**Calculated longitudinal speed of sound, elastic constant C12, elastic constant C13 and transverse speed of sound of crystals of four elements**

Listed are 9 crystals of four elements together with their longitudinal speed of sound, elastic constant C12, elastic constant C13 and transverse speed of sound. The numbers come from calculations with PET-OMat-S, run in UPET 0.3.1.

```
crystal              longitudinal speed of sound (km/s)  C12 (GPa)  C13 (GPa)  transverse speed of sound (km/s)
Ba3Sr3Zn2N6 (P-6)                                  4.16      22.90         37                               2.4
AlIn3Sb3As (R3m)                                   3.74      35.30         46                               2.1
BeCdSi2P4 (I-4)                                    6.76      57.11         60                               3.9
InSiCN (P3m1)                                      7.40      82.81         67                               4.4
Sc2Pd3Ru3C2 (P-4m2)                                5.45     130.52        130                               2.4
Ag6MoSiO8 (R3)                                     3.23      31.42         49                               1.4
Cd3HgSeS3 (P3m1)                                   3.65      41.94         35                               1.7
AlGa2InSb4 (P-4m2)                                 3.83      16.36         32                               2.2
ZnCdC2S6 (R-3)                                     4.58      48.40         35                               2.1
```

There is a general tendency for a higher elastic constant C13 to go with a higher elastic constant C12. Do not expect it to hold for every pair. A case that breaks the pattern is Ag6MoSiO8. Its elastic constant C13 of 49 GPa is higher than the 35 GPa of ZnCdC2S6, and yet its elastic constant C12, at 31.42 GPa, is lower than the 48.40 GPa of ZnCdC2S6. If you separate out the 3 crystals that contain carbon, their mean elastic constant C12 comes to 87.24 GPa. The remaining crystals have a mean of 34.17 GPa.